Calculated volume per atom and density of crystals that contain phosphorus

The values in this table come from optB88-vdW calculations in CP2K 2026.2 and cover the volume per atom and density of 11 crystals that contain phosphorus. The mean atomic mass in the table follows from the formula and is not a calculated result.

```
crystal   structure  mean atomic mass (u)  volume per atom (Å³)  density (g/cm³)
La4PTe3       Pm-3m                121.18                 32.93             6.11
V3AsP2         Cmcm                 48.28                 14.29             5.61
LaRu4P12       Im-3                 53.82                 16.02             5.58
SnPTe3         C2/m                106.50                 35.05             5.05
Ga5As4P        Imm2                 67.93                 23.45             4.81
Y4P2S3        P-6m2                 57.08                 24.75             3.83
BaLiP      P6_3/mmc                 58.41                 25.89             3.75
CaAsP2         C2/m                 44.24                 21.59             3.40
BP        rock salt                 20.89                 10.34             3.36
Ca2AsP5          Cm                 38.74                 20.99             3.06
AlP       rock salt                 28.98                 16.47             2.92
```

La4PTe3 has the highest density in the table, at 6.11 g/cm³, and AlP the lowest, at 2.92 g/cm³. In general, the density rises with the mean atomic mass, although not in every case. Counter to this tendency, the density of Ga5As4P (4.81 g/cm³) is lower than that of V3AsP2 (5.61 g/cm³), even though the mean atomic mass of Ga5As4P is higher (67.93 u vs 48.28 u). Density equals the mean atomic mass over the volume per atom. For Ga5As4P the volume per atom is 23.45 Å³, for V3AsP2 it is 14.29 Å³, and this gap is large enough that Ga5As4P ends up less dense despite its heavier atoms.